The table lists the bulk modulus, transverse speed of sound, estimated Vickers hardness and mean nearest-neighbour distance of 11 crystals of space group Cm that contain antimony, calculated with PET-OMat-S in UPET 0.3.1.

| crystal | bulk modulus (GPa) | transverse speed of sound (km/s) | estimated Vickers hardness (GPa) | mean nearest-neighbour distance (Å) |
|---|---|---|---|---|
| AlGa6SbAs6 | 56.74 | 2.732 | 5.51 | 2.50 |
| Al2Ga3Sb2As2P | 56.51 | 2.802 | 5.32 | 2.49 |
| Al2Ga3Sb4P | 49.94 | 2.568 | 4.61 | 2.57 |
| Al3GaIn2Sb2As4 | 52.89 | 2.549 | 4.55 | 2.55 |
| Al3GaIn2Sb5As | 45.40 | 2.299 | 3.79 | 2.66 |
| Al2Ga2InSb5 | 43.35 | 2.265 | 3.77 | 2.71 |
| In5Sb2AsP2 | 45.67 | 2.193 | 3.73 | 2.66 |
| In6SbAs5 | 45.41 | 2.099 | 3.54 | 2.69 |
| AlGaInSb3 | 42.30 | 2.160 | 3.49 | 2.72 |
| GaIn4Sb3As2 | 42.37 | 2.032 | 3.35 | 2.68 |
| AlIn4Sb5 | 40.00 | 1.921 | 2.88 | 2.80 |

Of all crystals in the table, AlGa6SbAs6 has the highest bulk modulus, at 56.74 GPa. AlIn4Sb5 has the lowest, at 40.00 GPa. There is a tendency for the mean nearest-neighbour distance to be smaller in crystals whose bulk modulus is higher. One exception is AlGa6SbAs6. Its bulk modulus is higher than that of Al2Ga3Sb2As2P (56.74 GPa against 56.51 GPa), but its mean nearest-neighbour distance, 2.50 Å, is larger than that of Al2Ga3Sb2As2P, 2.49 Å.